We calculated the density, mean nearest-neighbour distance and band gap of 11 crystals of space group Imm2 that contain nitrogen. The method was r2SCAN, and the runs were done in VASP. One caveat: these calculations say nothing about whether each crystal can be made. Some are only known on paper.

| crystal | density (g/cm³) | mean nearest-neighbour distance (Å) | band gap (eV) |
|---|---|---|---|
| Hf2Ti2NbC4N | 9.002 | 2.201 | 0.000 |
| ZrHf3N4 | 12.167 | 2.256 | 0.000 |
| TiRuMo2CN | 8.512 | 2.041 | 0.000 |
| TiW3N2 | 14.475 | 2.116 | 0.000 |
| Bi3N5 | 9.618 | 2.193 | 0.000 |
| Zr8TeSe3N8 | 6.380 | 2.315 | 0.169 |
| Sb3N5 | 6.715 | 2.017 | 0.445 |
| Al2InP2N | 3.710 | 2.098 | 1.332 |
| As3N5 | 5.385 | 1.812 | 1.579 |
| P3N5 | 3.636 | 1.658 | 3.241 |
| AlB2N3 | 3.452 | 1.615 | 3.683 |

Now split the table. 3 crystals contain titanium. Their mean band gap is 0.000 eV. The others average 1.306 eV. Put the band gap next to the density. Where the band gap is larger, the density is mostly lower. Compare Sb3N5 with Zr8TeSe3N8. The band gap is 0.445 eV for Sb3N5 and 0.169 eV for Zr8TeSe3N8. The density is 6.715 g/cm³ for Sb3N5 and 6.380 g/cm³ for Zr8TeSe3N8. So here the trend breaks, since the density of Sb3N5 is higher.